The table below gives calculated effective hole mass and band gap for 6 crystals of four elements, obtained with LDA as implemented in GPAW. Before these calculations, all geometries had been optimised using PBEsol. Mean atomic masses are included for reference and are derived from the formulae, not from the calculations.

| crystal | structure | hole mass (mₑ) | mean atomic mass (u) | band gap (eV) |
|---|---|---|---|---|
| RbSO2F | P2_1/m | 3.68 | 33.70 | 4.04 |
| Al10GaInN12 | C2/m | 0.77 | 25.94 | 3.29 |
| Rb2IBrO6 | R3m | 1.46 | 47.37 | 3.00 |
| ZrTiPb2O6 | I4/m | 0.65 | 64.95 | 1.93 |
| RbTiCuN2 | P-4m2 | 1.38 | 44.98 | 0.79 |
| Sr2TiPbO6 | P4mm | 1.46 | 52.63 | 0.78 |

Crystals with a larger band gap generally have a lower mean atomic mass, although the pattern is not without exceptions. The trend does not hold for RbSO2F and Al10GaInN12. Although RbSO2F has the larger band gap of the two (4.04 eV versus 3.29 eV), its mean atomic mass of 33.70 u is higher than that of Al10GaInN12 (25.94 u). At 4.04 eV, the band gap of RbSO2F is the largest in the table, whereas that of Sr2TiPbO6, at 0.78 eV, is the smallest. Band gaps calculated with LDA are usually smaller than measured ones.